# Table of net spin moments per atom for crystals of space group P-6m2

Listed here are 15 crystals of space group P-6m2 with their net spin moments per atom. These are calculated values, obtained with PBEsol in FLEUR, not measurements. Before these calculations, the structures had been relaxed with another method, PBE. The mean atomic mass is given from the formula of each crystal. No calculation of the structure enters it.

| crystal | mean atomic mass (u) | net moment per atom (μB) |
|---|---|---|
| LiCo6Bi4 | 109 | 0.4 |
| FeCo3 | 58 | 1.8 |
| Co5Cu | 60 | 1.3 |
| ZrCrN2 | 43 | 0.7 |
| Cr3Fe3Ge2 | 59 | 0.7 |
| MnZn3 | 63 | 0.6 |
| Mn2BiSb | 110 | 1.7 |
| CrW2N3 | 77 | 0.3 |
| Co2NiRu | 69 | 0.9 |
| MnMoN2 | 45 | 0.7 |
| Ti6NbCrC4 | 40 | 0.2 |
| TaMnFe4 | 77 | 1.6 |
| AlInFe2Cu2 | 63 | 0.8 |
| Co3Ag5Ru2 | 92 | 0.4 |
| Sc3Mn3Sn2 | 67 | 1.0 |

For these crystals the mean atomic mass and the net spin moment per atom appear unrelated, at least in any way that is clear from the table. Of the crystals listed, 4 contain chromium. Their mean net spin moment per atom is 0.5 μB, while that of the others is 1.0 μB. A similar mean atomic mass does not guarantee a similar net spin moment per atom. For LiCo6Bi4 and Mn2BiSb the mean atomic mass is 109 u and 110 u, while the net spin moment per atom is 0.4 μB and 1.7 μB.